# Calculated values of density and mean nearest-neighbour distance for crystals of space group P-1

The following table gives the density and mean nearest-neighbour distance for 12 crystals of space group P-1. These values come from PBE calculations carried out in VASP.

| crystal | density (g/cm³) | mean nearest-neighbour distance (Å) |
|---|---|---|
| Bi3SbO7 | 8.406 | 2.0942 |
| Cd2CoNiSb8 | 7.396 | 2.6032 |
| CuWO4 | 7.260 | 1.8685 |
| CuWSe4 | 6.987 | 2.4223 |
| HfSiGe2O8 | 6.625 | 1.8652 |
| Zr2HfTiO8 | 6.008 | 2.0301 |
| CuWS4 | 5.348 | 2.2571 |
| ScAl2Ga2N5 | 5.316 | 2.0579 |
| YScN2 | 5.096 | 2.3074 |
| Sc2AlGaN4 | 4.828 | 2.1221 |
| Sc2Al3GaN6 | 4.576 | 2.0716 |
| Mn4Al11 | 4.073 | 2.4542 |

The highest density in the set belongs to Bi3SbO7, at 8.406 g/cm³, while Mn4Al11 has the lowest density, at 4.073 g/cm³. In this table, the mean nearest-neighbour distance and the density vary largely independently of each other.